For this exercise I calculated the formation energy, lattice parameter a and net spin moment per atom of 8 crystals of space group P3_2 that contain fluorine with PBE+U, running VASP, and collected the results in the table below. The mean atomic mass in the table is not a result of the calculations. It follows from the formula alone.

```
crystal   formation energy (eV/atom)  a (Å)  mean atomic mass (u)  net moment per atom (μB)
VB2O4F                         −2.75   6.15                  19.4                       0.2
CrB2O4F                        −2.58   6.23                  19.6                       0.1
MnB2O4F                        −2.57   6.85                  19.9                       0.5
NiB2O4F                        −2.21   6.78                  20.4                       0.2
CoB2O4F                        −2.30   6.77                  20.4                       0.2
VAl2O4F                        −2.94   7.21                  23.5                       0.2
MnAl2O4F                       −2.81   7.33                  24.0                       0.5
VNiOF5                         −2.59   5.21                  27.6                       0.1
```

I see a tendency for lattice parameter a and net spin moment per atom to go up together, with some exceptions. Among the exceptions I count CrB2O4F and VB2O4F. Here the crystal with the larger lattice parameter a, CrB2O4F (6.23 Å against 6.15 Å), has the smaller net spin moment per atom (0.1 μB against 0.2 μB).